**Effective hole mass, minimum direct gap and mean nearest-neighbour distance: values for crystals of four elements**

Listed here are 15 crystals of four elements with their effective hole mass, minimum direct gap and mean nearest-neighbour distance. The values were calculated with PBEsol, using Quantum ESPRESSO. The mean atomic mass is not a calculated result but follows directly from the formula.

```
crystal       structure  hole mass (mₑ)  minimum direct gap (eV)  mean nearest-neighbour distance (Å)  mean atomic mass (u)
MgPbTeSe           P3m1             0.4                     1.36                                 2.76                109.52
SrPbNF              R3m             1.9                     1.53                                 2.42                 81.96
MgZn3Cd3Se7         R3m             0.2                     0.75                                 2.50                 79.32
ZnSiSbAs     I2_12_12_1             0.1                     0.32                                 2.46                 72.54
MgScSe2I          I-4m2             1.2                     1.77                                 2.65                 70.82
BeCdSeS            Pmm2             0.3                     1.48                                 2.27                 58.11
NaIBr2O2           Cmcm             1.9                     2.06                                 2.20                 56.95
HfAl2PbO6         I-42m             0.7                     3.44                                 1.99                 53.56
SrLaGaO4           I4mm             2.3                     3.51                                 2.10                 51.46
Y2TaNbO8             P2             1.8                     3.82                                 1.97                 48.30
SiGeSn2O8          Immm             1.4                     1.41                                 1.86                 38.84
Sc2GaInO6         P-6m2             1.2                     2.62                                 2.03                 37.04
HfSi2GeO8          Cmm2             1.7                     2.64                                 1.82                 36.27
ScAl2InN4          R-3m             0.7                     2.31                                 2.12                 33.72
Li4SiGeO6            Cm             2.6                     4.50                                 1.76                 18.71
```

A larger minimum direct gap generally goes with a smaller mean nearest-neighbour distance in this table, with some exceptions. Compared with SiGeSn2O8, ScAl2InN4 has the larger minimum direct gap (2.31 eV against 1.41 eV) and yet the larger mean nearest-neighbour distance (2.12 Å against 1.86 Å). Averaged over the 8 crystals that contain oxygen, the minimum direct gap is 3.00 eV. The remaining crystals average 1.36 eV. The minimum direct gap ranges from 0.32 eV for ZnSiSbAs to 4.50 eV for Li4SiGeO6.